Each of the 6 crystals with the hcp structure in the table was calculated with PBE+D3(BJ) in CP2K, and the rows give the resulting density, lattice parameter a and density of states near the Fermi level.

| crystal | density (g/cm³) | a (Å) | DOS within 0.2 eV of the Fermi level (states/eV per atom) |
|---|---|---|---|
| Cs | 1.889 | 5.502 | 1.074 |
| Mg | 1.817 | 3.170 | 0.330 |
| Cu | 9.216 | 2.529 | 0.327 |
| Au | 18.992 | 2.886 | 0.309 |
| Ag | 10.599 | 2.880 | 0.282 |
| Cd | 8.671 | 2.963 | 0.225 |

In the lattice parameter a column, the top value is found for Cs and the bottom value for Cu, 5.502 Å and 2.529 Å respectively. Crystals with a higher density tend to have a smaller lattice parameter a. The tendency does not hold for Au compared with Cu. With 18.992 g/cm³ its density is higher than the 9.216 g/cm³ of Cu, while its lattice parameter a of 2.886 Å is larger than 2.529 Å.